Change in volume per atom and density of states near the Fermi level computed for point defects in crystals that contain platinum

We calculate the change in volume per atom and density of states near the Fermi level of 13 point defects in crystals that contain platinum with PBEsol in the unnamed code, and the following table reports the results.

| crystal | crystal structure | defect | change in volume (%) | DOS within 0.4 eV of the Fermi level (states/eV per atom) |
|---|---|---|---|---|
| Al4NiPt3 | R3 | Zn-doped, cell of 32 atoms | 1.18 | 0.150 |
| NiPt3Si4 | P2_1/m | 6.25% Cu | −0.61 | 0.242 |
| PtSi | Pnma | 25% Sn | 8.00 | 0.259 |
| Pt2Sn3 | P6_3/mmc | 16.7% Ga | −3.57 | 0.311 |
| Zr2PtIr3Si4 | P-4m2 | Hf-doped, cell of 30 atoms | −0.15 | 0.377 |
| NiPt5SiGe3 | Amm2 | As-doped, cell of 30 atoms | 0.26 | 0.404 |
| HgPt5P | P4/mmm | Au-doped, cell of 28 atoms | 0.44 | 0.418 |
| NiPtGe | Pmmn | 25% Cu | 1.17 | 0.431 |
| Y3Pt4 | R-3 | Ag-doped, cell of 28 atoms | 0.46 | 0.466 |
| ScInPdPt | F-43m | Cd-doped, cell of 32 atoms | −0.16 | 0.490 |
| Cu3Pt | Cu3Au type | Pd-doped, cell of 32 atoms | −0.11 | 0.501 |
| Fe3NiPdPt | Amm2 | Ru-doped, cell of 36 atoms | 0.55 | 0.791 |
| CoNiPtRu | P4mm | 12.5% Cu | 0.27 | 1.307 |

For the change in volume per atom, PtSi with 25% Sn marks the upper end of the table at 8.00 %, and Pt2Sn3 with 16.7% Ga marks the lower end at −3.57 %. The data reveal no systematic link between the density of states near the Fermi level and the change in volume per atom.